For 11 crystals that contain tin, we calculated the shear modulus, elastic constant C12 and Debye temperature with SevenNet-0, using SevenNet 0.13.0. The results are collected in the table below.

```
crystal     structure  shear modulus (GPa)  C12 (GPa)  elastic Debye temperature (K)
ZnCdGeSnO6         R3                38.33        117                         358.54
BaHf2SnO6      P4/mmm                82.42        107                         434.20
Mg2GeSnO6          R3                71.61        125                         560.56
Mg2HfSnO6          R3                79.20        114                         519.04
SnSiO4          F-43m                23.74         94                         361.74
CaMoSnO6         P312                34.35        102                         376.66
MoSnPbO6         P312                28.18         95                         285.41
Ca2TaSnO6      P4/mmm                59.52        132                         445.90
TiSnPb2O6       Fm-3m                65.77        109                         392.58
Sn4PbTe4Se     I4/mmm                20.43         40                         183.96
SrCaCo8Sn4       I422                19.99         68                         213.67
```

As a rule, though not without exceptions, the crystals with the higher Debye temperatures also show the higher shear moduli. An example that departs from the trend is Mg2GeSnO6. Its Debye temperature of 560.56 K lies above the 434.20 K of BaHf2SnO6, yet its shear modulus is lower: 71.61 GPa against 82.42 GPa.